We calculated the density of states near the Fermi level and maximum atomic spin moment of 6 crystals that contain lithium with WC, using Quantum ESPRESSO 7.5, and the results are collected in the table. Before these calculations, the structures had been relaxed with a different method, PBEsol.

| crystal | structure | DOS within 0.2 eV of the Fermi level (states/eV per atom) | max. spin moment of an atom (μB) |
|---|---|---|---|
| Li2CoSe2 | P-4m2 | 0.54 | 2.03 |
| KLiMoCl6 | F-43m | 0.50 | 1.28 |
| Li2NbOsO6 | R-3 | 0.44 | 0.82 |
| Li2VSe2 | P-4m2 | 0.44 | 2.34 |
| Li2CrSe2 | P-4m2 | 0.41 | 3.36 |
| SrLiMnAs2 | I-4m2 | 0.32 | 3.40 |

Of all the crystals listed, SrLiMnAs2 has the largest maximum atomic spin moment (3.40 μB) and Li2NbOsO6 the smallest (0.82 μB). If we compare the maximum atomic spin moment with the density of states near the Fermi level, the one generally rises as the other falls, though not in every case. Li2CoSe2 does not fit this tendency: its maximum atomic spin moment is larger than that of Li2NbOsO6 (2.03 μB against 0.82 μB), yet its density of states near the Fermi level is higher (0.54 states/eV per atom against 0.44 states/eV per atom). A close match in maximum atomic spin moment does not guarantee one in density of states near the Fermi level. Li2CrSe2 and SrLiMnAs2, at 3.36 μB and 3.40 μB, have densities of states near the Fermi level of 0.41 states/eV per atom and 0.32 states/eV per atom.

These results say nothing about whether every crystal here can be made, and some of them exist only on paper.